Listed here are median optical transition energy, refractive index at 589 nm and onset of strong absorption for 14 crystals of three elements. They were obtained from calculations with VASP 6.6.1 at the r2SCAN (shifted to the HSE06 gap) level.

```
crystal                    median optical transition energy (eV)  refractive index at 589 nm  onset of absorption above 10 per μm (eV)
SrSiO3 (cubic perovskite)                                  13.70                         1.9                                     8.342
SrBi2O6 (P-31m)                                             8.69                         2.1                                     3.489
Ba3PdO4 (I4/mmm)                                            8.58                         2.2                                     4.509
Ta2ZnO6 (P4_2/mnm)                                          8.65                         2.2                                     4.938
Ba3P2S8 (P-3m1)                                             7.79                         2.3                                     4.429
Al6AsN5 (P31m)                                              8.19                         2.3                                     4.978
Ta2MoO8 (Cmm2)                                              6.85                         2.4                                     3.721
Mn3WO6 (R-3)                                                7.30                         2.5                                     2.724
AgGaS2 (I-42d)                                              6.99                         2.6                                     3.579
Si2PN3 (P2_1)                                               7.66                         2.6                                     3.837
AlCuS2 (Pmn2_1)                                             7.06                         2.7                                     3.318
LuYN2 (P-3m1)                                               5.38                         3.0                                     1.794
CaWS4 (I4_1/a)                                              4.82                         3.2                                     2.460
Ge3Te2Se (I4/mmm)                                           1.59                         4.5                                     0.779
```

Crystals with a higher refractive index at 589 nm tend to have a lower median optical transition energy, though not in every case. A counterexample is Si2PN3 against Ta2MoO8: its refractive index at 589 nm is higher (2.6 against 2.4), but its median optical transition energy of 7.66 eV is higher than the 6.85 eV of Ta2MoO8. Splitting the table by whether the crystals contain oxygen gives mean median optical transition energies of 8.96 eV for those 6 crystals and 6.18 eV for the others. The highest median optical transition energy in the table belongs to SrSiO3 (13.70 eV), the lowest to Ge3Te2Se (1.59 eV).